The table lists the maximum shift of a host atom, outward shift of the neighbours and maximum gap near the Fermi level of 12 point defects in crystals that contain tellurium. All values were calculated with PBE+D3(BJ) in GPAW.

```
crystal	crystal structure	defect	max. shift of a host atom (Å)	mean outward shift of neighbours (Å)	max. gap near the Fermi level (eV)
WMo3Te2Se6	P3m1	W-on-Mo antisite (site 1 of 3), cell of 36 atoms	0.006	0.0	0.43
Ga4TeSe2S	P3m1	Te-on-Se antisite (site 1 of 2), cell of 32 atoms	0.056	0.1	0.46
WMoTeS3	P3m1	Te-on-S antisite (site 1 of 3), cell of 24 atoms	0.073	0.1	0.43
Ga4Te3S	P3m1	S vacancy, cell of 31 atoms	0.075	0.0	0.26
W4Te3S5	Pm	S-on-W antisite (site 2 of 4), cell of 24 atoms	0.095	0.0	0.21
Ga4TeSeS2	P3m1	Te-on-S antisite (site 1 of 2), cell of 32 atoms	0.106	0.1	0.54
Ga5InTe6	Cm	In-on-Ga antisite (site 2 of 5), cell of 36 atoms	0.201	0.1	0.70
Ga4TeSe3	P3m1	Se vacancy (site 3 of 3), cell of 31 atoms	0.205	-0.2	0.23
Al4TeSe2S	P3m1	S vacancy, cell of 31 atoms	0.225	-0.2	0.35
Ga8Te3Se3S2	P3m1	Se vacancy (site 2 of 3), cell of 47 atoms	0.326	-0.3	0.22
Ga6TeSe5	Cm	Se-on-Ga antisite (site 6 of 6), cell of 36 atoms	0.485	0.1	0.55
Ga2In2TeSe3	P3m1	In vacancy (next to 1 Ga and 3 Te), cell of 31 atoms	1.937	-0.3	0.28
```

Crystals with a larger maximum gap near the Fermi level mostly have a larger outward shift of the neighbours as well. There are exceptions. The trend does not hold for the In vacancy in Ga2In2TeSe3 and the S-on-W antisite in W4Te3S5. Maximum gap near the Fermi level: 0.28 eV for the In vacancy in Ga2In2TeSe3, 0.21 eV for the S-on-W antisite in W4Te3S5. Outward shift of the neighbours: -0.3 Å for the In vacancy in Ga2In2TeSe3, 0.0 Å for the S-on-W antisite in W4Te3S5. So the In vacancy in Ga2In2TeSe3 has the larger maximum gap near the Fermi level, but its outward shift of the neighbours is smaller. The In-on-Ga antisite in Ga5InTe6 has the largest maximum gap near the Fermi level in the table, 0.70 eV. The S-on-W antisite in W4Te3S5 has the smallest maximum gap near the Fermi level, 0.21 eV.